Table of crystals of space group I4/mmm with their computed volume per atom, density of states near the Fermi level and density

Let's start with the table. It holds the volume per atom, density of states near the Fermi level and density of 8 crystals of space group I4/mmm, all computed with LDA in Quantum ESPRESSO.

| crystal | volume per atom (Å³) | DOS within 0.2 eV of the Fermi level (states/eV per atom) | density (g/cm³) |
|---|---|---|---|
| Hf4TiN5 | 10.80 | 0.334 | 12.785 |
| ZrHf2C3 | 12.17 | 0.133 | 11.014 |
| WGe2 | 14.62 | 0.279 | 12.456 |
| V2Sn | 14.93 | 0.657 | 8.178 |
| Ti2Cd | 16.88 | 0.678 | 6.827 |
| Hf2Au | 19.23 | 0.369 | 15.941 |
| Hf2Cd | 20.18 | 0.686 | 12.874 |
| Nb2Se5 | 38.20 | 0.528 | 3.606 |

In general, a higher density of states near the Fermi level comes with a larger volume per atom in this table, with some exceptions. One pair that breaks the pattern is V2Sn and Hf2Au. The density of states near the Fermi level of V2Sn is 0.657 states/eV per atom and that of Hf2Au is 0.369 states/eV per atom, yet the volume per atom of V2Sn, 14.93 Å³, is smaller than the 19.23 Å³ of Hf2Au. If you scan the density of states near the Fermi level column, the top value belongs to Hf2Cd with 0.686 states/eV per atom and the bottom value to ZrHf2C3 with 0.133 states/eV per atom.